Consider the following 13 crystals of space group P31m. Their Debye temperature and Young's modulus were calculated using UPET at the PET-MAD-S 1.6 level, and the results are given in the table.

```
crystal      elastic Debye temperature (K)  Young's modulus (GPa)
Al3Ga2InSb6                            250                  68.32
Al5GaSb6                               270                  70.60
Al5GaAs6                               369                  99.51
Al3Ga2InP6                             435                 113.09
Ga6As5N                                355                 117.05
Al5GaP6                                518                 121.07
Sc5AlN6                                629                 185.43
In5BN6                                 451                 187.46
Al5GaN6                                860                 305.65
Zr3Hf3C5N                              524                 328.13
Al3Ga2BN6                              859                 339.51
Al3GaB2N6                              982                 377.34
Zr3Hf3CN5                              573                 399.45
```

The Young's modulus and the Debye temperature broadly rise together: the crystals with a higher Young's modulus are, for the most part, those with a higher Debye temperature. This does not hold for every pair. Although the Young's modulus of Zr3Hf3CN5 (399.45 GPa) is higher than that of Al5GaN6 (305.65 GPa), the Debye temperature of Zr3Hf3CN5 is lower: 573 K against 860 K. The Young's modulus is highest for Zr3Hf3CN5 (399.45 GPa) and lowest for Al3Ga2InSb6 (68.32 GPa).